This table lists the electron affinity, minimum direct gap and ionisation energy of 11 films with (110) faces. All values were calculated with WC in Quantum ESPRESSO. A note on structures. These were relaxed with PBE before the calculations here.

```
crystal         crystal structure                    film  electron affinity (eV)  minimum direct gap (eV)  ionisation energy (eV)
InN(110)              zinc blende                   7.1 Å                     4.7                     0.65                   5.317
InP(110)              zinc blende                  12.6 Å                     4.3                     0.92                   5.171
SiGe(110)             zinc blende         7.9 Å, H-capped                     3.4                     1.19                   4.599
GaN(110)              zinc blende                  11.3 Å                     4.4                     1.39                   5.785
BP(110)               zinc blende                   6.4 Å                     5.2                     1.48                   5.758
AlP(110)              zinc blende                  11.7 Å                     4.5                     1.65                   5.704
TiO2(110)                I4_1/amd                   4.0 Å                     4.2                     1.85                   6.023
LiCuSi4N6(110)                  –  9 Å, Cu at the surface                     2.8                     2.57                   5.334
LiGaS2(110)                 I-42d                  10.0 Å                     3.7                     2.64                   6.299
NaLiSi4N6(110)                  –  9 Å, Na at the surface                     1.2                     3.44                   4.282
Y2Si2SO6(110)                   –  11 Å, S at the surface                     2.5                     4.32                   6.622
```

A rough rule holds in this set. A larger electron affinity tends to come with a smaller minimum direct gap. Treat it as a tendency only. Not every pair follows the trend. For BP(110) the electron affinity is 5.2 eV and the minimum direct gap is 1.48 eV. For InP(110) they are 4.3 eV and 0.92 eV. So BP(110) has the larger electron affinity, but its minimum direct gap is larger. AlP(110) and SiGe(110) likewise go against the tendency. With 4.5 eV, AlP(110) has a larger electron affinity than SiGe(110), which has 3.4 eV. But the minimum direct gap of AlP(110) is larger: 1.65 eV, compared with 1.19 eV for SiGe(110).